Lattice parameter b, volume per atom, formation energy and band gap for a set of crystals of space group P2_1/m that contain sulfur

The table below lists the lattice parameter b, volume per atom, formation energy and band gap of 9 crystals of space group P2_1/m that contain sulfur, all calculated with PBE+D3(BJ) in GPAW.

| crystal | b (Å) | volume per atom (Å³) | formation energy (eV/atom) | band gap (eV) |
|---|---|---|---|---|
| W2SeS3 | 3.1835 | 18.0 | -0.8607 | 0.812 |
| HfSeS | 3.6641 | 23.0 | -1.5172 | 0.534 |
| ZrSeS | 3.6808 | 23.1 | -1.5201 | 0.301 |
| TiS3 | 3.3760 | 17.7 | -1.1497 | 0.234 |
| PtSeS | 3.6789 | 18.5 | -0.4064 | 0.000 |
| GeSeS | 3.5053 | 20.8 | -0.2589 | 0.000 |
| TiSeS | 3.4208 | 19.3 | -1.2763 | 0.000 |
| HfTeS2 | 3.7072 | 22.0 | -1.1875 | 0.000 |
| CdSCl | 4.7213 | 22.2 | -0.7712 | 0.000 |

Of the crystals listed, CdSCl has the largest lattice parameter b (4.7213 Å) and W2SeS3 the smallest (3.1835 Å). There is a tendency, rather than a strict rule, for a larger lattice parameter b to accompany a larger volume per atom. One case running against this is PtSeS, whose lattice parameter b (3.6789 Å) exceeds that of GeSeS (3.5053 Å) while its volume per atom (18.5 Å³) is smaller than that of GeSeS (20.8 Å³). Another counter-example is given by HfTeS2 and HfSeS. Although HfTeS2 has a larger lattice parameter b (3.7072 Å, against 3.6641 Å for HfSeS), its volume per atom of 22.0 Å³ is smaller than the 23.0 Å³ found for HfSeS.